**Crystals of four elements: band gap and effective hole mass**

Calculated values (RPBE, VASP 6.6.1) of the band gap and effective hole mass are listed for 9 crystals of four elements. Before these calculations, the structures had been relaxed with PBE.

```
crystal       structure  band gap (eV)  hole mass (mₑ)
YScInN3            Cmcm           0.99            0.45
NbPb2SbO6          Amm2           1.70            0.48
Li2Be2SiS          P4mm           0.58            0.53
Cs3Rb2Ca2As3       Imm2           0.34            0.68
Na2Bi2TeS3           Cm           1.21            0.75
ScPb2BiO6          Imm2           1.52            1.01
BaZrAl2O6           R32           3.10            1.11
SrCaTiO4           I4mm           1.93            1.51
NaLiNb2O6            R3           3.22            2.73
```

In most cases, the crystal with the larger band gap also has the larger effective hole mass. This does not hold for YScInN3 and Cs3Rb2Ca2As3. The band gap of YScInN3, 0.99 eV, exceeds the 0.34 eV of Cs3Rb2Ca2As3, but the effective hole mass of YScInN3 is smaller: 0.45 mₑ against 0.68 mₑ. Mean effective hole mass: 1.37 mₑ for the 5 crystals that contain oxygen, 0.60 mₑ for the rest.